Table of minimum direct gaps for crystals that contain gallium

Calculated minimum direct gaps are given for 10 crystals that contain gallium. The calculations used HSE06 and were run in the unnamed code. Structures were taken from a prior relaxation with r2SCAN. Unlike the other columns, the mean atomic mass is obtained from the formula and not computed.

```
crystal             minimum direct gap (eV)  mean atomic mass (u)
LiGaTe2 (P3m1)                        0.979                 82.97
Ga3B2P5 (R3m)                         1.508                 38.57
GaCuO2 (R-3m)                         3.826                 41.32
Ga5SbAsP3 (R3m)                       0.584                 63.82
Ga2S3 (Cc)                            2.953                 47.13
GaIn2As3 (I-4m2)                      0.500                 87.35
SrTiGa2O6 (P4/mmm)                    1.655                 37.09
GaN (zinc blende)                     3.001                 41.87
Ga6As5P (Cm)                          1.562                 68.66
GaAlAs2 (P3m1)                        1.578                 61.64
```

At the upper end of the minimum direct gap range is GaCuO2 with 3.826 eV. At the lower end is GaIn2As3 with 0.500 eV. In general, the minimum direct gap is smaller where the mean atomic mass is higher. The relation is a tendency, not a rule. The tendency does not hold for Ga2S3 compared with Ga3B2P5. With a higher mean atomic mass (47.13 u, against 38.57 u for Ga3B2P5), Ga2S3 has a larger minimum direct gap, 2.953 eV against 1.508 eV. Splitting the table by whether the crystals contain arsenic gives mean minimum direct gaps of 1.056 eV for those 4 crystals and 2.320 eV for the others.